Density and volume per atom of crystals of space group P-6m2

Here are 10 crystals of space group P-6m2 with their density and volume per atom. The values come from PBE+D3(BJ) calculations run in VASP. The mean atomic mass is simply taken from each formula and isn't part of the calculated results.

| crystal | density (g/cm³) | mean atomic mass (u) | volume per atom (Å³) |
|---|---|---|---|
| ZrWSe4 | 7.438 | 98 | 21.988 |
| ReSnTe2S2 | 7.574 | 104 | 22.811 |
| HfWSe4 | 8.579 | 113 | 21.879 |
| GaInTeS | 5.104 | 86 | 27.998 |
| CdGeAs4P2 | 6.064 | 68 | 18.711 |
| NbSbTe4 | 7.321 | 121 | 27.409 |
| TaSnS4 | 5.835 | 71 | 20.297 |
| VMo3S8 | 4.828 | 50 | 17.063 |
| GaSe | 5.056 | 74 | 24.420 |
| BeGeN2 | 4.331 | 27 | 10.510 |

Of all the crystals here, BeGeN2 has the smallest volume per atom, 10.510 Å³, and GaInTeS the largest, 27.998 Å³. Crystals with a larger volume per atom mostly have a higher mean atomic mass as well, though not in every case.

This does not hold for GaInTeS and HfWSe4, though: the volume per atom of GaInTeS is larger (27.998 Å³ compared with 21.879 Å³), yet its mean atomic mass is lower than that of HfWSe4 (86 u compared with 113 u). The 3 crystals that contain tellurium have a mean volume per atom of 26.073 Å³, the others one of 19.267 Å³.